### Fermi velocity, density and density of states near the Fermi level of crystals of two elements

The 18 crystals of two elements in the following table were each treated with vdW-DF-cx in VASP 6.6.1, and the table shows the calculated Fermi velocity, density and density of states near the Fermi level.

| crystal | structure | mean Fermi velocity (×10⁵ m/s) | density (g/cm³) | DOS within 0.2 eV of the Fermi level (states/eV per atom) |
|---|---|---|---|---|
| VB2 | P6/mmm | 4.864 | 5.165 | 0.4 |
| VC | rock salt | 4.671 | 5.909 | 0.6 |
| FePd | P4/mmm | 4.588 | 10.178 | 0.6 |
| TaB2 | P6/mmm | 8.759 | 12.261 | 0.3 |
| ScCu3 | I4/mmm | 4.964 | 7.093 | 0.5 |
| CuAu | P4/mmm | 9.835 | 15.051 | 0.3 |
| Ti3Au | Cu3Au type | 1.888 | 8.684 | 1.6 |
| FePd | R-3m | 3.788 | 10.126 | 0.9 |
| CuSn | R-3m | 12.237 | 8.215 | 0.4 |
| SnSb | P6/mmm | 13.500 | 7.196 | 0.5 |
| CuAg | R-3m | 12.259 | 9.933 | 0.3 |
| MnAl2 | fluorite | 4.258 | 3.599 | 0.8 |
| Cu3Ge | I4/mmm | 8.387 | 8.823 | 0.3 |
| Pt3Rh | Cu3Au type | 3.505 | 19.352 | 1.8 |
| NbPt2 | Immm | 6.210 | 17.099 | 0.5 |
| ZrIr3 | Cu3Au type | 5.169 | 18.059 | 0.7 |
| Cu3Si | I4/mmm | 8.902 | 7.774 | 0.2 |
| PtSe2 | CdI2 type | 4.647 | 9.760 | 0.2 |

The density of states near the Fermi level and the density do not appear to be related in any clear way for these crystals.